Crystals of space group Cmmm that contain oxygen: band gaps

For 19 crystals of space group Cmmm that contain oxygen, the table gives the band gaps as calculated in GPAW at the r2SCAN level. Unlike the other columns, the mean atomic mass is fixed by the formula alone.

\begin{tabular}{lrr}
\hline
crystal & band gap (eV) & mean atomic mass (u) \\
\hline
HfVO4 & 0.31 & 48.9 \\
BaMn3O4 & 0.00 & 45.8 \\
Sr2Br2O & 3.82 & 70.2 \\
Ba2SrHf3O9 & 4.20 & 69.4 \\
Zr2TiPb3O9 & 2.94 & 66.4 \\
HfSiO4 & 2.50 & 45.1 \\
LuNbO4 & 2.74 & 55.3 \\
HfSiGe2O8 & 3.01 & 40.0 \\
SrCaTi2O6 & 2.33 & 31.9 \\
Zr2SnPb3O9 & 3.03 & 71.1 \\
Ba2SrHf2TiO9 & 2.96 & 60.7 \\
Sr3HfTa2O9 & 0.00 & 63.1 \\
NbVO4 & 0.00 & 34.6 \\
La2LuAl3O9 & 3.85 & 45.2 \\
ZrTi2Pb3O9 & 2.44 & 63.5 \\
SrCu2O3 & 0.00 & 43.8 \\
TaSeO & 0.00 & 92.0 \\
HfNb2Pb3O9 & 0.00 & 75.3 \\
Sr4WMoO8 & 0.00 & 54.2 \\
\hline
\end{tabular}

Sr3HfTa2O9 and ZrTi2Pb3O9 have nearly the same mean atomic mass, 63.1 u and 63.5 u, but clearly different band gaps: 0.00 eV and 2.44 eV. In this table the mean atomic mass and the band gap show no clear relation.